Below are 11 crystals of space group I4_1md with their band gap, density, volume per atom and maximum zone-centre phonon frequency without LO shift. All values were calculated in the unnamed code at the r2SCAN level.

```
crystal  band gap (eV)  density (g/cm³)  volume per atom (Å³)  max. phonon at Γ, no LO shift (cm⁻¹)
HfTiO4             2.8              7.0                11.479                                   813
Ga2S3              3.1              3.2                24.445                                   405
ZrNbCN             0.0              7.4                11.763                                   628
TiMoN              0.0              7.3                11.967                                   615
TiMoC              0.0              6.7                12.901                                   697
HfSnO4             3.0              8.1                12.364                                   788
Ga2TeS2            2.5              4.2                26.063                                   384
In2Se3             1.8              4.5                34.426                                   243
In2S3              2.3              3.5                30.807                                   353
LaIrP              0.0              9.7                20.651                                   332
TiNbCN             0.0              6.6                10.444                                   659
```

In crystals whose volume per atom is larger, the maximum zone-centre phonon frequency without LO shift is mostly lower. The trend fails for TiMoC and ZrNbCN. Although the volume per atom of TiMoC is larger (12.901 Å³, against 11.763 Å³), its maximum zone-centre phonon frequency without LO shift is higher, at 697 cm⁻¹ against 628 cm⁻¹. HfSnO4 and TiNbCN likewise break the pattern. Although the volume per atom of HfSnO4 is larger (12.364 Å³ against 10.444 Å³), its maximum zone-centre phonon frequency without LO shift is higher (788 cm⁻¹ against 659 cm⁻¹). For the 4 entries that contain titanium, the mean maximum zone-centre phonon frequency without LO shift comes to 696 cm⁻¹, against 448 cm⁻¹ for the others. Of all entries, HfTiO4 shows the highest maximum zone-centre phonon frequency without LO shift (813 cm⁻¹) and In2Se3 the lowest (243 cm⁻¹).